## Transverse speed of sound, elastic constant C11, elastic constant C44 and c-axis Drude plasma energy of crystals of two elements

The transverse speed of sound, elastic constant C11, elastic constant C44 and c-axis Drude plasma energy shown here for 7 crystals of two elements are calculated values. GPAW 26.7.0 was used, with PBEsol as the method.

| crystal | structure | transverse speed of sound (km/s) | C11 (GPa) | C44 (GPa) | c-axis Drude plasma energy (eV) |
|---|---|---|---|---|---|
| PdTe | NiAs type | 1.594 | 152.64 | 20.87 | 6.787 |
| Al3Ag | P4/mmm | 2.989 | 167.45 | 40.32 | 7.897 |
| AlFe | CsCl type | 4.271 | 276.41 | 152.81 | 5.873 |
| WGe | WC type | 2.799 | 286.56 | 202.81 | 4.552 |
| FeCu | P4/mmm | 2.705 | 307.08 | 113.86 | 6.505 |
| PtRu2 | CdI2 type | 3.297 | 591.57 | 141.48 | 6.168 |
| WN | WC type | 3.364 | 692.94 | 130.51 | 8.997 |

Elastic constant C44 and c-axis Drude plasma energy tend to run in opposite directions: where the elastic constant C44 is higher, the c-axis Drude plasma energy is mostly lower. An exception is found for WN and PdTe: the elastic constant C44 of WN is higher (130.51 GPa against 20.87 GPa), yet its c-axis Drude plasma energy is higher (8.997 eV against 6.787 eV). Of all crystals in the table, WGe has the lowest c-axis Drude plasma energy (4.552 eV) and WN the highest (8.997 eV).